## Maximum gap near the Fermi level and maximum atomic spin moment across a set of point defects in crystals that contain arsenic

Using VASP with optB88-vdW, the maximum gap near the Fermi level and maximum atomic spin moment were calculated for 6 point defects in crystals that contain arsenic, and the results are collected in the table below. For the relaxation of the crystal structures, r2SCAN was used, a different method from the one behind these values.

```
crystal,crystal structure,defect,max. gap near the Fermi level (eV),max. spin moment of an atom (μB)
CuPbAsO4,P-1,"O interstitial, cell of 29 atoms",1.35,0.5
MgGeAs2,I-42d,"Ta-doped, cell of 32 atoms",0.64,0.4
MgSiAs2,I-42d,"Ge-doped, cell of 32 atoms",0.79,0.2
MgSiAs2O8,Amm2,"H interstitial, cell of 25 atoms",0.98,0.2
LaAsO4,I4_1/a,"Sn-doped, cell of 24 atoms",3.82,0.1
Ca2Mg4AsN3,Cm,"La-doped, cell of 30 atoms",0.22,0.1
```

The maximum gap near the Fermi level and the maximum atomic spin moment do not seem to be related in any clear way for these crystals. Of the crystals in the table, Sn-doped LaAsO4 has the largest maximum gap near the Fermi level, at 3.82 eV, and La-doped Ca2Mg4AsN3 has the smallest maximum gap near the Fermi level, at 0.22 eV.